Table of maximum atomic spin moment, distance to the site's neighbours and substitution energy for point defects in crystals that contain sulfur

The table lists the maximum atomic spin moment, distance to the site's neighbours and substitution energy of 9 point defects in crystals that contain sulfur, all calculated with r2SCAN+D3(BJ) in the unnamed plane-wave code.

```
crystal    crystal structure                      defect  max. spin moment of an atom (μB)  mean distance to neighbours (Å)  substitution energy (eV)
GeS2                P4_2/nmc   V-doped, cell of 24 atoms                             0.953                           2.1959                    −1.204
SnSeS                   P3m1   N-doped, cell of 36 atoms                             0.737                           2.2451                     3.147
WS2                 P6_3/mmc  Mn-doped, cell of 24 atoms                             1.838                           2.3211                     1.990
SnS2                   Fd-3m  Ru-doped, cell of 24 atoms                             1.258                           2.3974                     0.863
ZnAg2SiS4                 Pc  As-doped, cell of 32 atoms                             0.270                           2.4561                     2.153
Al4Se3S                 P3m1  Zn-doped, cell of 32 atoms                             0.068                           2.4564                     1.205
SiS2                  P2_1/c  Sb-doped, cell of 36 atoms                             0.201                           2.4810                     2.671
MoS2                     R3m  Bi-doped, cell of 36 atoms                             0.220                           2.6644                     5.985
HfS3                  P2_1/m  Sb-doped, cell of 32 atoms                             0.315                           2.8698                     3.996
```

In most cases, a larger distance to the site's neighbours went with a higher substitution energy. One counterexample was Zn-doped Al4Se3S, whose distance to the site's neighbours of 2.4564 Å was larger than that of N-doped SnSeS, at 2.2451 Å. Its substitution energy, 1.205 eV, was nevertheless lower than the 3.147 eV found for N-doped SnSeS. The substitution energy ranged from −1.204 eV for V-doped GeS2 to 5.985 eV for Bi-doped MoS2.